Calculated values (PBE, the unnamed code) of the Young's modulus, elastic constant C44 and bulk modulus are tabulated for 10 crystals that contain barium.

| crystal | Young's modulus (GPa) | C44 (GPa) | bulk modulus (GPa) |
|---|---|---|---|
| BaS (rock salt) | 61.31 | 18.7 | 41.79 |
| Ba2AuPtAs2 (P-6m2) | 73.72 | 23.8 | 58.30 |
| BaCa4Si3 (P4/mmm) | 59.55 | 24.2 | 36.85 |
| BaSrPb2O6 (P4/mmm) | 136.43 | 38.3 | 100.74 |
| Ba2NbBiO6 (P4/mmm) | 148.21 | 41.1 | 110.32 |
| BaCaGa4P4 (P-3m1) | 104.28 | 42.5 | 58.85 |
| BaHfFe2O6 (P4/mmm) | 159.17 | 75.4 | 152.35 |
| Ba2ZrHfO6 (P4/mmm) | 236.54 | 86.4 | 152.39 |
| Ba3ZrSn2O9 (P-3m1) | 218.96 | 89.1 | 140.30 |
| Ba3ZrHf2O9 (P-3m1) | 239.00 | 103.4 | 153.31 |

Ba3ZrHf2O9 has the highest elastic constant C44 (103.4 GPa) and BaS the lowest elastic constant C44 (18.7 GPa). Where the elastic constant C44 is higher, the Young's modulus is mostly higher too. Against the tendency, the Young's modulus of BaCa4Si3 is lower than that of BaS (59.55 GPa against 61.31 GPa), although BaCa4Si3 has the higher elastic constant C44 (24.2 GPa against 18.7 GPa). A mean elastic constant C44 of 93.0 GPa is found for the 3 crystals that contain zirconium, against 37.7 GPa for the rest.